The following table gives the calculated maximum zone-centre phonon frequency without LO shift, density and Debye temperature for each of 7 crystals that contain fluorine. All values were obtained with PET-MAD-S 1.6 in UPET 0.3.1.

```
crystal	max. phonon at Γ, no LO shift (cm⁻¹)	density (g/cm³)	elastic Debye temperature (K)
VTlF8 (Amm2)	768.02	5.069	279.4
CsNaGeF6 (F-43m)	582.03	3.729	223.4
K2PtF4 (P4/mmm)	532.50	4.553	210.1
Nb2F (Fmmm)	494.07	7.119	401.0
SrCdF4 (P4/mmm)	380.09	5.266	304.5
CsZnF3 (cubic perovskite)	292.41	5.666	337.5
Y2ClF (R3m)	266.83	4.054	294.0
```

The Debye temperature ranges from 210.1 K for K2PtF4 to 401.0 K for Nb2F. In most cases, the crystals whose density is higher are also those whose Debye temperature is higher. Consider, as a counterexample, VTlF8 and Y2ClF. The density is 5.069 g/cm³ for VTlF8 and 4.054 g/cm³ for Y2ClF, whereas the Debye temperature is 279.4 K and 294.0 K, so the Debye temperature of VTlF8 is lower despite its higher density.